Calculated values, PBEsol in the unnamed plane-wave code: isotopically pure lattice thermal conductivities at 300 K for 14 crystals of three elements, one row per crystal. Mean atomic masses follow from the formulas alone.

| crystal | mean atomic mass (u) | lattice thermal conductivity at 300 K, single isotopes (W/(m K)) |
|---|---|---|
| Mg2SnO4 (Imma) | 33.0 | 22.4 |
| YVO4 (I4_1/amd) | 34.0 | 8.6 |
| Ca2SnO4 (Imma) | 37.6 | 11.9 |
| MgZnS2 (Pmc2_1) | 38.5 | 13.3 |
| Ga7InN8 (P3m1) | 44.7 | 112.2 |
| GaB2As3 (P3m1) | 52.7 | 57.3 |
| BiVO4 (I4_1/amd) | 54.0 | 2.4 |
| HfSn3O8 (Cmmm) | 55.2 | 25.1 |
| CdZnS2 (Pmn2_1) | 60.5 | 10.4 |
| MgZn5Se6 (Pmm2) | 68.8 | 12.5 |
| Cu2GeSe3 (Imm2) | 72.8 | 6.6 |
| Al5GaSb6 (P3m1) | 77.9 | 32.1 |
| Ga5Sb2As3 (Imm2) | 81.7 | 15.9 |
| AlGa3Sb4 (Amm2) | 90.4 | 28.1 |

Ga7InN8 has the highest isotopically pure lattice thermal conductivity at 300 K in the table (112.2 W/(m K)), and BiVO4 has the lowest isotopically pure lattice thermal conductivity at 300 K (2.4 W/(m K)). The isotopically pure lattice thermal conductivity at 300 K does not follow the mean atomic mass in any obvious way here. I split the table: the 5 crystals that contain gallium average 49.1 W/(m K) in isotopically pure lattice thermal conductivity at 300 K, the remaining ones 12.6 W/(m K).